# Films that contain sulfur: surface energy, electron affinity and band gap

For 8 films that contain sulfur, the table gives the surface energy, electron affinity and band gap as calculated with PBEsol using VASP.

<table>
<tr><th>crystal</th><th>crystal structure</th><th>film</th><th>surface energy (J/m²)</th><th>electron affinity (eV)</th><th>band gap (eV)</th></tr>
<tr><td>Ge4Te2SeS(010)</td><td>Cm</td><td>6.0 Å</td><td>0.408</td><td>4.269</td><td>0.551</td></tr>
<tr><td>YNbSN2(11-20)</td><td>P-6m2</td><td>7.3 Å</td><td>0.904</td><td>4.808</td><td>0.695</td></tr>
<tr><td>InTlS2(11-20)</td><td>R-3m</td><td>7.7 Å</td><td>0.351</td><td>4.554</td><td>0.958</td></tr>
<tr><td>Ga2CS(11-20)</td><td>R3m</td><td>7.0 Å</td><td>1.103</td><td>4.140</td><td>1.081</td></tr>
<tr><td>ZnIn4P4S(11-20)</td><td>R3m</td><td>8.2 Å</td><td>0.607</td><td>3.999</td><td>1.288</td></tr>
<tr><td>Ba2SO(11-20)</td><td>R-3m</td><td>6.2 Å</td><td>0.677</td><td>1.993</td><td>1.617</td></tr>
<tr><td>MgCdSeS(11-20)</td><td>P3m1</td><td>6.2 Å</td><td>0.447</td><td>3.689</td><td>2.316</td></tr>
<tr><td>ZnS(001)</td><td>P4_2/mnm</td><td>11.4 Å</td><td>0.548</td><td>3.624</td><td>2.434</td></tr>
</table>

In most cases, a crystal with a larger band gap has a smaller electron affinity. YNbSN2(11-20) runs against this: its band gap is larger than that of Ge4Te2SeS(010) (0.695 eV against 0.551 eV), yet its electron affinity is larger (4.808 eV against 4.269 eV).